# Table of surface energy, minimum direct gap, ionisation energy and electron affinity for films with (10-10) faces

The table below lists surface energy, minimum direct gap, ionisation energy and electron affinity for 14 films with (10-10) faces. These are calculated values, obtained with PBE using GPAW 26.7.0.

| crystal | crystal structure | film | surface energy (J/m²) | minimum direct gap (eV) | ionisation energy (eV) | electron affinity (eV) |
|---|---|---|---|---|---|---|
| Sc2AlN3(10-10) | P-3m1 | 8.1 Å | 2.93 | 0.85 | 3.91 | 3.1 |
| BN(10-10) | wurtzite | 15.5 Å | 1.95 | 4.65 | 6.44 | 2.6 |
| GaN(10-10) | wurtzite | 5.6 Å | 1.77 | 2.09 | 5.76 | 3.9 |
| VGaC2(10-10) | P6_3mc | 14.3 Å | 1.62 | 0.25 | 3.91 | 3.7 |
| AlIn5N6(10-10) | P31m | 10.5 Å | 1.31 | 0.58 | 5.33 | 4.7 |
| MgTe(10-10) | P6_3mc | 12.0 Å | 0.37 | 1.92 | 5.59 | 3.7 |
| InSb(10-10) | wurtzite | 12.2 Å | 0.34 | 0.55 | 4.41 | 3.9 |
| CdS(10-10) | wurtzite | 14.5 Å | 0.33 | 1.33 | 5.96 | 4.6 |
| Mg3Te2Se(10-10) | P6_3mc | 11.7 Å | 0.29 | 2.16 | 5.68 | 3.5 |
| ZnSe(10-10) | wurtzite | 14.0 Å | 0.28 | 1.55 | 5.68 | 4.1 |
| CdTe(10-10) | wurtzite | 4.0 Å | 0.16 | 1.71 | 5.37 | 3.7 |
| Hg2SeS(10-10) | P6_3mc | 3.8 Å | 0.11 | 0.59 | 5.42 | 4.8 |
| LiI(10-10) | wurtzite | 7.9 Å | 0.11 | 4.48 | 6.60 | 2.1 |
| CsInI2(10-10) | P-3m1 | 13.4 Å | 0.07 | 2.58 | 5.13 | 2.7 |

In most cases, a crystal whose ionisation energy is higher also has a minimum direct gap that is larger. An example that does not fit is CdS(10-10) against CsInI2(10-10): 5.96 eV against 5.13 eV in ionisation energy, but 1.33 eV against 2.58 eV in minimum direct gap, so the minimum direct gap of CdS(10-10) is smaller.